## Calculated volume per atom and band gap of crystals that contain strontium

The table lists the volume per atom and band gap of 9 crystals that contain strontium. All values were calculated with PBEsol in the unnamed plane-wave code.

| crystal | structure | volume per atom (Å³) | band gap (eV) |
|---|---|---|---|
| SrFe3 | P4mm | 16.0 | 0.0 |
| SrCoO3 | cubic perovskite | 10.7 | 0.0 |
| SrVO3 | cubic perovskite | 11.1 | 0.0 |
| SrC2 | I4/mmm | 18.4 | 1.4 |
| SrCdSiS4 | Ama2 | 23.3 | 2.7 |
| SrO | WC type | 16.5 | 2.8 |
| Sr3Zr2O7 | I4/mmm | 14.7 | 3.2 |
| SrBr2 | anatase | 41.8 | 4.6 |
| CsSrF3 | cubic perovskite | 21.3 | 6.3 |

The volume per atom and the band gap tend to rise together. A crystal with a larger volume per atom usually has a larger band gap too. The trend does not hold for SrC2 and Sr3Zr2O7. SrC2 has a volume per atom of 18.4 Å³ and Sr3Zr2O7 one of 14.7 Å³. Still, the band gap of SrC2 is smaller: 1.4 eV against 3.2 eV. In the table, the volume per atom ranges from 10.7 Å³ for SrCoO3 to 41.8 Å³ for SrBr2. So SrBr2 has the largest volume per atom and SrCoO3 the smallest volume per atom. The mean volume per atom is 13.2 Å³ for the 4 crystals that contain oxygen. It is 24.2 Å³ for the other crystals.